The table below gives calculated volume per atom and Debye temperature for 10 crystals of two elements, obtained with PET-MAD-S 1.6 as implemented in UPET 0.3.1.

```
crystal             volume per atom (Å³)  elastic Debye temperature (K)
NbC (rock salt)                    11.39                         545.65
FeSe2 (Pnnm)                       16.54                         459.12
Si3Sn (Fmm2)                       24.76                         355.52
TiO2 (P3_221)                      19.75                         324.31
ZrV2 (cubic Laves)                 16.73                         283.88
AlRe3 (Fm-3m)                      14.43                         262.06
AlCd (R-3m)                        18.94                         235.62
Ge3Pb (P6_3mc)                     27.61                         217.99
GeSn (zinc blende)                 29.08                         210.01
PtPb4 (Ccce)                       28.16                         115.71
```

Across the set, volume per atom ranges from 11.39 Å³ for NbC to 29.08 Å³ for GeSn. There is a broad tendency for a higher Debye temperature to go with a smaller volume per atom. The trend does not hold for Si3Sn and AlRe3. Although Si3Sn has the higher Debye temperature of the two (355.52 K versus 262.06 K), its volume per atom of 24.76 Å³ is larger than that of AlRe3 (14.43 Å³).